Below are lattice parameter c and maximum zone-centre phonon frequency without LO shift for 7 crystals with the wurtzite structure. All numbers come from TPSS calculations run in VASP.

```
crystal   c (Å)  max. phonon at Γ, no LO shift (cm⁻¹)
GaN      5.2171                                675.38
AlAs     6.6168                                354.52
InN      5.7662                                552.56
SiSn     7.0311                                340.87
AlSb     7.2035                                315.92
CdSe     7.1341                                174.24
CdTe     7.6409                                134.18
```

Of all entries, CdTe has the largest lattice parameter c (7.6409 Å) and GaN the smallest (5.2171 Å). Broadly, where the lattice parameter c is larger, the maximum zone-centre phonon frequency without LO shift is lower. Not every pair fits. AlSb has 7.2035 Å for the lattice parameter c and CdSe has 7.1341 Å, but the maximum zone-centre phonon frequency without LO shift of AlSb (315.92 cm⁻¹) is higher than that of CdSe (174.24 cm⁻¹).